Data set of crystals that contain nickel with minimum optical phonon frequency, maximum zone-centre phonon frequency without LO shift and volume per atom

The data set covers 12 crystals that contain nickel. For each of them it gives the minimum optical phonon frequency, maximum zone-centre phonon frequency without LO shift and volume per atom, calculated with PBE using SIESTA.

| crystal | structure | min. optical phonon at Γ (cm⁻¹) | max. phonon at Γ, no LO shift (cm⁻¹) | volume per atom (Å³) |
|---|---|---|---|---|
| InNi | P6/mmm | 66 | 245.8 | 17.800 |
| Al4NiCu2Pt | Pmmm | 79 | 386.1 | 13.352 |
| FeNi2Sn3 | Cmmm | 89 | 261.4 | 17.680 |
| NiAs | NiAs type | 109 | 289.3 | 14.742 |
| CoNiW2 | P4/mmm | 114 | 218.4 | 13.436 |
| AlCoNi | P3m1 | 117 | 342.9 | 11.915 |
| NiIrSi2 | P4mm | 129 | 394.2 | 12.912 |
| TaAl2Ni | I4/mmm | 133 | 314.7 | 14.724 |
| NiCu | P4/mmm | 186 | 299.2 | 11.337 |
| NiSi | Pmmn | 188 | 408.5 | 11.649 |
| NiSiAs | half-Heusler | 188 | 214.5 | 15.608 |
| AlNiCu | half-Heusler | 215 | 306.5 | 14.481 |

Of all entries, InNi has the largest volume per atom (17.800 Å³) and NiCu the smallest (11.337 Å³). As a tendency, maximum zone-centre phonon frequency without LO shift drops as volume per atom grows. Entries with a larger volume per atom generally show a lower maximum zone-centre phonon frequency without LO shift. Against this tendency, Al4NiCu2Pt has a larger volume per atom than NiCu (13.352 Å³ against 11.337 Å³) but a higher maximum zone-centre phonon frequency without LO shift (386.1 cm⁻¹ against 299.2 cm⁻¹). NiAs and CoNiW2 form a further exception. The volume per atom of NiAs, 14.742 Å³, is larger than the 13.436 Å³ of CoNiW2, whereas the maximum zone-centre phonon frequency without LO shift of NiAs, 289.3 cm⁻¹, is higher than the 218.4 cm⁻¹ of CoNiW2. With volume per atom values of 13.352 Å³ and 13.436 Å³, Al4NiCu2Pt and CoNiW2 are almost alike in this respect. Their maximum zone-centre phonon frequency without LO shift, however, differs clearly, at 386.1 cm⁻¹ and 218.4 cm⁻¹.

With PBE, calculated volumes tend to be slightly too large, so densities come out slightly too low.